For 9 crystals of two elements we calculated the Fermi velocity and density of states near the Fermi level with WC+SOC, using Elk. The results are collected in the table below. The structures used here were first relaxed with PBE. The tabulated values were then calculated on those fixed structures. The mean atomic mass in the table is not a calculated result. It follows directly from the formula.

| crystal | mean atomic mass (u) | mean Fermi velocity (×10⁵ m/s) | DOS within 0.2 eV of the Fermi level (states/eV per atom) |
|---|---|---|---|
| CoPt (CsCl type) | 127.0 | 2.127 | 1.61 |
| CrN (rock salt) | 33.0 | 2.169 | 1.23 |
| CoRh (CsCl type) | 80.9 | 2.810 | 1.57 |
| CoRh (WC type) | 80.9 | 2.983 | 1.22 |
| AlCo (CsCl type) | 43.0 | 3.074 | 0.45 |
| TiCo (CsCl type) | 53.4 | 3.183 | 1.06 |
| FeCo (CsCl type) | 57.4 | 3.691 | 0.72 |
| MoC (rock salt) | 54.0 | 5.827 | 0.64 |
| NbC (rock salt) | 52.5 | 8.021 | 0.36 |

The table shows an inverse tendency between density of states near the Fermi level and Fermi velocity. A higher density of states near the Fermi level mostly comes with a lower Fermi velocity. FeCo and AlCo go against this tendency. The density of states near the Fermi level of FeCo (0.72 states/eV per atom) is higher than that of AlCo (0.45 states/eV per atom), yet its Fermi velocity (3.691 ×10⁵ m/s) is higher than the Fermi velocity of AlCo (3.074 ×10⁵ m/s). The Fermi velocity spans a range from 2.127 ×10⁵ m/s for CoPt up to 8.021 ×10⁵ m/s for NbC. The 6 crystals that contain cobalt have a mean Fermi velocity of 2.978 ×10⁵ m/s. The others average 5.339 ×10⁵ m/s.